Computed defect formation energy and density of states near the Fermi level of point defects in crystals that contain gallium

Below are 16 point defects in crystals that contain gallium with their defect formation energy and density of states near the Fermi level. The values were calculated with PBEsol, using GPAW.

```
crystal     crystal structure                                                       defect  defect formation energy (eV)  DOS within 0.4 eV of the Fermi level (states/eV per atom)
AlGaMo6                  Pm-3                          Al-on-Ga antisite, cell of 32 atoms                         -0.17                                                        0.4
Li3Ga2                   R-3m  Ga-on-Li antisite (next to 7 Ga and 7 Li), cell of 35 atoms                          0.08                                                        0.2
GaInPt           half-Heusler                          Pt-on-Ga antisite, cell of 24 atoms                          0.52                                                        0.4
ZnAl2Ga2Pt                R3m                          Pt-on-Zn antisite, cell of 24 atoms                         -2.39                                                        0.3
Al3Ga2                   Immm                          Al-on-Ga antisite, cell of 35 atoms                          0.03                                                        0.4
GaIn2Sb3                 P3m1                            Cu interstitial, cell of 25 atoms                          1.21                                                        0.1
AlGa                       Pm         Al vacancy (next to 8 Al and 4 Ga), cell of 31 atoms                          0.46                                                        0.4
GaInBAs3                 P3m1          As vacancy (next to 3 B and 1 In), cell of 23 atoms                          0.74                                                        0.1
Ga2SbAs                  P3m1                          Ga-on-As antisite, cell of 36 atoms                          1.39                                                        0.2
GaIn2Se4                    –           Se vacancy (next to 1 Ga), sheet, cell of 27 atoms                          0.60                                                        0.2
GaIn2SbAs2               P3m1                          As-on-Sb antisite, cell of 24 atoms                         -0.41                                                        0.1
Al7GaAs8                 C2/m            Al-on-As antisite (site 1 of 3), cell of 32 atoms                          1.45                                                        0.3
Al6Ga                    C2/m                                 Ga vacancy, cell of 34 atoms                          0.56                                                        0.4
Ta4GaSe8                F-43m                            Ta interstitial, cell of 27 atoms                          2.10                                                        0.4
LiGa2Pd               Heusler                          Pd-on-Ga antisite, cell of 32 atoms                         -0.13                                                        0.3
Ti2GaC               P6_3/mmc                                  C vacancy, cell of 31 atoms                          3.07                                                        0.5
```

Across these crystals, the density of states near the Fermi level says little about the defect formation energy.